### Crystals of four elements: maximum atomic spin moments

For 8 crystals of four elements, the table gives maximum atomic spin moments. The values come from optB86b-vdW+U calculations that I run in VASP. For the structures, I rely on relaxations done with PBE before the present calculations. The mean atomic mass is taken from the formula, not from the calculations. This kind of calculation leaves open whether each of these crystals can be made, and a few of them exist only on paper.

| crystal | mean atomic mass (u) | max. spin moment of an atom (μB) |
|---|---|---|
| Sr2ZrVO6 (P4/mmm) | 41.34 | 1.053 |
| CsNiP3O9 (R3) | 30.61 | 1.827 |
| Sr2ZrMnO6 (P4/mmm) | 41.74 | 3.243 |
| KNiP3O9 (R3) | 23.91 | 1.819 |
| LiNiP3O9 (R3) | 21.61 | 1.808 |
| RbNiP3O9 (R3) | 27.22 | 1.823 |
| GdTlTeSe (R3m) | 142.05 | 6.878 |
| DyTlTeSe (R3m) | 143.36 | 4.524 |

The maximum atomic spin moment is largest for GdTlTeSe, at 6.878 μB, and smallest for Sr2ZrVO6, at 1.053 μB. Crystals with a larger maximum atomic spin moment mostly have a higher mean atomic mass as well, though not without exception. Against this tendency, KNiP3O9 has a larger maximum atomic spin moment than Sr2ZrVO6 (1.819 μB against 1.053 μB) and yet a lower mean atomic mass (23.91 u against 41.34 u).